### Table of densities of states near the Fermi level for crystals of two elements

Calculations with MVS in VASP gave the densities of states near the Fermi level of 10 crystals of two elements, which the table reports. Before these calculations, all structures had been relaxed with PBEsol. The mean atomic mass follows from the chemical formula and is not a result of the calculations.

```
crystal  structure  mean atomic mass (u)  DOS within 0.2 eV of the Fermi level (states/eV per atom)
Ni5Cu3        R-3m                 60.51                                                      1.182
Ta5Mo3      P4/mmm                149.07                                                      0.885
CdN2        P6/mmm                 46.81                                                      0.211
Re5Mo3      P4/mmm                152.36                                                      0.819
MnGa4        Im-3m                 66.77                                                      0.365
MnCo     CsCl type                 56.94                                                      1.131
CoNi7        Fm-3m                 58.72                                                      1.395
Mn3Si        Fm-3m                 48.22                                                      0.674
Nb2Te3        C2/m                113.72                                                      0.584
Co5Cu3        R-3m                 60.66                                                      0.919
```

The density of states near the Fermi level ranges from 0.211 states/eV per atom for CdN2 to 1.395 states/eV per atom for CoNi7. No consistent trend connects the mean atomic mass with the density of states near the Fermi level here. A mean density of states near the Fermi level of 1.148 states/eV per atom is found for the 3 crystals that contain cobalt, compared with 0.674 states/eV per atom for the rest.